### Films with (001) faces: electron affinity, ionisation energy and band gap

Here we collect 12 films with (001) faces. For each one the table gives the electron affinity, ionisation energy and band gap, calculated with SCAN using VASP 6.6.1. All structures used here were first relaxed with PBEsol.

| crystal | crystal structure | film | electron affinity (eV) | ionisation energy (eV) | band gap (eV) |
|---|---|---|---|---|---|
| SnO2(001) | – | 8 Å, O at the surface | 6.542 | 7.61 | 1.065 |
| YNbO4(001) | P2/c | 7.9 Å | 3.545 | 7.52 | 3.972 |
| TiO2(001) | Pnma | 18.0 Å | 3.870 | 6.92 | 3.045 |
| TaAlSeO3(001) | – | 10 Å, Se at the surface | 4.890 | 6.32 | 1.429 |
| ZrO2(001) | I4_1/amd | 8.0 Å | 2.403 | 6.20 | 3.797 |
| RbBr(001) | rock salt | 13.6 Å | 1.180 | 6.13 | 4.954 |
| Zn2Te3O8(001) | C2/c | 11.5 Å | 2.481 | 6.12 | 3.638 |
| KI(001) | rock salt | 17.5 Å | 1.271 | 5.96 | 4.686 |
| MnWO4(001) | P2/c | 10.0 Å | 4.289 | 5.75 | 1.460 |
| PtP2(001) | Pa-3 | 11.4 Å | 5.242 | 5.60 | 0.358 |
| SnTe(001) | rock salt | 15.7 Å | 3.843 | 4.04 | 0.201 |
| Sc3Al2N5(001) | Immm | 7.6 Å | 2.583 | 3.24 | 0.660 |

The largest band gap in the table belongs to RbBr(001) (4.954 eV). The smallest band gap belongs to SnTe(001) (0.201 eV). If you compare pairs of crystals, the one with the larger electron affinity mostly has the smaller band gap. Not every pair follows this. For SnO2(001) the electron affinity is 6.542 eV and the band gap is 1.065 eV. For SnTe(001) they are 3.843 eV and 0.201 eV. So the larger electron affinity here comes with the larger band gap. Likewise, TiO2(001) and Sc3Al2N5(001) do not follow the pattern. Although the electron affinity of TiO2(001) (3.870 eV) is larger than that of Sc3Al2N5(001) (2.583 eV), the band gap of TiO2(001) (3.045 eV) is larger than that of Sc3Al2N5(001) (0.660 eV).